The table lists the maximum atomic spin moment and gap between filled and empty levels of 9 point defects in crystals that contain oxygen, calculated with BEEF-vdW in VASP 6.6.1. The crystal structures had been relaxed beforehand with HSE06.

```
crystal	crystal structure	defect	max. spin moment of an atom (μB)	gap between filled and empty levels (eV)
Ni2SiO4	spinel	Fe-doped, cell of 28 atoms	3.637	0.0
YGaO3	Pnma	P-doped, cell of 40 atoms	0.335	1.0
SnO2	P4_2/mnm	Ru-doped, cell of 24 atoms	1.444	0.5
Li2O	Pnma	P-doped, cell of 48 atoms	0.315	0.6
Si2N2O	Cmc2_1	middle pair of Nb dopants, cell of 40 atoms	0.735	0.6
AlWO4	C2/m	B-doped, cell of 36 atoms	0.686	0.2
SrZrO3	Pnma	8.33% P	0.342	0.3
Y2O3	Ia-3	H-doped, cell of 40 atoms	0.138	0.9
CaGe2O5	Pbam	P-doped, cell of 32 atoms	0.364	0.7
```

Across the table, the maximum atomic spin moment largely falls as the gap between filled and empty levels rises. Si2N2O (middle pair of Nb dopants) and SrZrO3 with 8.33% P do not follow this: Si2N2O (middle pair of Nb dopants) has the larger gap between filled and empty levels (0.6 eV against 0.3 eV), but its maximum atomic spin moment is larger (0.735 μB against 0.342 μB).